The band gap and formation energy in this table belong to 14 crystals of space group I-4 and result from calculations with PBEsol in Quantum ESPRESSO 7.5.

| crystal | band gap (eV) | formation energy (eV/atom) |
|---|---|---|
| BaSrW2O8 | 4.45 | -2.6801 |
| CaMgW2O8 | 3.48 | -2.5191 |
| SrMgZrSnO6 | 3.32 | -2.6317 |
| Si4SnC5 | 1.54 | -0.0359 |
| Al4GaP5 | 1.46 | -0.5430 |
| CsLaAu4O8 | 1.32 | -1.0101 |
| Ga4InAsP4 | 1.23 | -0.3440 |
| In2HgS4 | 1.02 | -0.4739 |
| ZnAg2GeS4 | 0.81 | -0.3995 |
| Si9Ge | 0.46 | 0.0029 |
| Na4VO4 | 0.00 | -1.8612 |
| HfMo2SiO8 | 0.00 | -2.4045 |
| VCu4O4 | 0.00 | -1.0411 |
| Ca2TiGeP4 | 0.00 | -0.6301 |

Knowing the band gap of a crystal here tells you little about its formation energy.